## Computed volumes per atom of crystals of space group Cmcm that contain phosphorus

We run PBE calculations in VASP on 16 crystals of space group Cmcm that contain phosphorus and collect their volumes per atom in the table below. We work out the mean atomic mass from the formula, so it isn't a result of the calculations.

```
crystal,mean atomic mass (u),volume per atom (Å³)
NdMn2BP,59.18,14.4
PrFe4Co2P6,51.38,12.8
Sm4Cd3Co2P6,82.83,20.5
Cr3PC,39.79,10.6
VPO4,24.32,11.1
Nd3CoB5P2,55.24,14.0
Dy2MnP2,88.38,19.8
Au2SiP2,96.79,19.9
NbPO4,31.31,11.3
V7CrAs2P4,48.74,13.7
Nb3CrP3,60.52,15.6
Dy2Ni2P3,76.47,16.0
V3PC,39.16,11.4
Ti3Co2SiP2,43.94,13.1
TaPO4,45.99,11.3
LaCo5P3,58.50,13.2
```

Volume per atom and mean atomic mass tend to move together here: a larger volume per atom usually comes with a higher mean atomic mass. Compare NbPO4 with Cr3PC. With 11.3 Å³ against 10.6 Å³, NbPO4 has the larger volume per atom, yet its mean atomic mass of 31.31 u comes out lower than the 39.79 u we find for Cr3PC. The volume per atom runs from 10.6 Å³ for Cr3PC up to 20.5 Å³ for Sm4Cd3Co2P6.